**Electron affinity and minimum direct gap computed for a set of films with (010) faces that contain selenium**

The electron affinity and minimum direct gap given here for 9 films with (010) faces that contain selenium are results of HSE06 calculations run in VASP. The structures were not relaxed with the method used here but with PBEsol.

```json
[
  {"crystal": "CdHg2Te2Se(010)", "crystal structure": "–", "film": "14 Å, Se at the surface", "electron affinity (eV)": 4.60, "minimum direct gap (eV)": 1.04},
  {"crystal": "Hg2SeS(010)", "crystal structure": "Cm", "film": "10.6 Å", "electron affinity (eV)": 4.52, "minimum direct gap (eV)": 1.47},
  {"crystal": "PdPtSe4(010)", "crystal structure": "P2_1/c", "film": "11.8 Å", "electron affinity (eV)": 4.34, "minimum direct gap (eV)": 0.97},
  {"crystal": "Zn3Hg2SeS4(010)", "crystal structure": "Imm2", "film": "4.0 Å", "electron affinity (eV)": 3.34, "minimum direct gap (eV)": 2.44},
  {"crystal": "Hg2TeSe(010)", "crystal structure": "Pmc2_1", "film": "7.7 Å", "electron affinity (eV)": 4.25, "minimum direct gap (eV)": 1.07},
  {"crystal": "Ge2SnTe2Se(010)", "crystal structure": "Cm", "film": "8.3 Å", "electron affinity (eV)": 4.04, "minimum direct gap (eV)": 0.71},
  {"crystal": "Sb4Te5Se(010)", "crystal structure": "C2/m", "film": "4.2 Å", "electron affinity (eV)": 3.49, "minimum direct gap (eV)": 1.82},
  {"crystal": "Ge5Te2Se2S(010)", "crystal structure": "Cm", "film": "4.0 Å", "electron affinity (eV)": 3.83, "minimum direct gap (eV)": 1.57},
  {"crystal": "Ge3TeSeS(010)", "crystal structure": "Cm", "film": "4.0 Å", "electron affinity (eV)": 3.72, "minimum direct gap (eV)": 1.64}
]
```

In general, the minimum direct gap is smaller where the electron affinity is larger. Hg2SeS(010) has a larger electron affinity than Ge2SnTe2Se(010), 4.52 eV against 4.04 eV. Its minimum direct gap is nevertheless larger, 1.47 eV against 0.71 eV.